Point defects in crystals that contain tellurium: maximum gap near the Fermi level, defect formation energy and maximum shift of a host atom

For 15 point defects in crystals that contain tellurium I give here the maximum gap near the Fermi level, defect formation energy and maximum shift of a host atom. The values come from my own calculations with rev-vdW-DF2, run in VASP 6.6.1.

| crystal | crystal structure | defect | max. gap near the Fermi level (eV) | defect formation energy (eV) | max. shift of a host atom (Å) |
|---|---|---|---|---|---|
| GeBi3SbTe7 | P3m1 | Te-on-Bi antisite (site 1 of 3), cell of 36 atoms | 0.281 | 1.250 | 0.072 |
| WMoTe2Se2 | P3m1 | Mo-on-Se antisite (next to 3 Mo), cell of 24 atoms | 0.307 | 4.884 | 0.117 |
| Mo2TeSeS2 | P3m1 | Te-on-S antisite (site 2 of 2), cell of 24 atoms | 0.377 | 1.281 | 0.085 |
| WMo3Te6Se2 | P3m1 | Te-on-Se antisite (site 1 of 2), cell of 36 atoms | 0.425 | 0.491 | 0.087 |
| WMoTe3S | P3m1 | Mo-on-W antisite, cell of 24 atoms | 0.413 | −0.473 | 0.012 |
| ScGe2SbTe5 | P3m1 | Sb-on-Sc antisite, cell of 36 atoms | 0.451 | 2.726 | 0.204 |
| WMoTeSe3 | P3m1 | Mo-on-W antisite (next to 3 Se and 3 Te), cell of 36 atoms | 0.338 | −0.527 | 0.006 |
| W2Te3Se | P3m1 | Te-on-Se antisite, cell of 24 atoms | 0.736 | 0.625 | 0.058 |
| SnSb2Te4 | R-3m | Te vacancy (3-fold site), cell of 27 atoms | 0.215 | 1.650 | 0.149 |
| GeSnTeS | R3m | Te vacancy, cell of 27 atoms | 0.399 | 2.037 | 0.649 |
| Ge3SnTe2Se2 | R3m | Se vacancy (next to 3 Ge and 3 Sn), cell of 31 atoms | 0.305 | 2.380 | 0.226 |
| GeBiSbTe4 | R3m | Sb-on-Bi antisite, cell of 28 atoms | 0.248 | 0.203 | 0.100 |
| W2TeSe3 | C2/m | Te vacancy, cell of 23 atoms | 0.454 | 2.406 | 0.153 |
| SnBiSbTe4 | R3m | Te vacancy (next to 3 Bi), cell of 27 atoms | 0.315 | 1.593 | 0.167 |
| Sc2Ge2Te5 | P-3m1 | H interstitial, cell of 37 atoms | 0.353 | 2.096 | 0.120 |

I find the largest maximum shift of a host atom for the Te vacancy in GeSnTeS and the smallest for the Mo-on-W antisite in WMoTeSe3, at 0.649 Å and 0.006 Å respectively. Where one crystal has a higher defect formation energy than another, its maximum shift of a host atom is usually larger too. The maximum shift of a host atom of the Mo-on-Se antisite in WMoTe2Se2 is smaller than that of the Te vacancy in GeSnTeS (0.117 Å against 0.649 Å), even though the Mo-on-Se antisite in WMoTe2Se2 has the higher defect formation energy (4.884 eV against 2.037 eV). I also find the tendency broken by the Te-on-Bi antisite in GeBi3SbTe7 and the Sb-on-Bi antisite in GeBiSbTe4. The defect formation energy of the Te-on-Bi antisite in GeBi3SbTe7 is higher, 1.250 eV compared with 0.203 eV for the Sb-on-Bi antisite in GeBiSbTe4, but its maximum shift of a host atom is smaller, at 0.072 Å against 0.100 Å. I compared the 4 crystals that contain tin with the remainder. Their mean maximum shift of a host atom is 0.298 Å, that of the others 0.092 Å.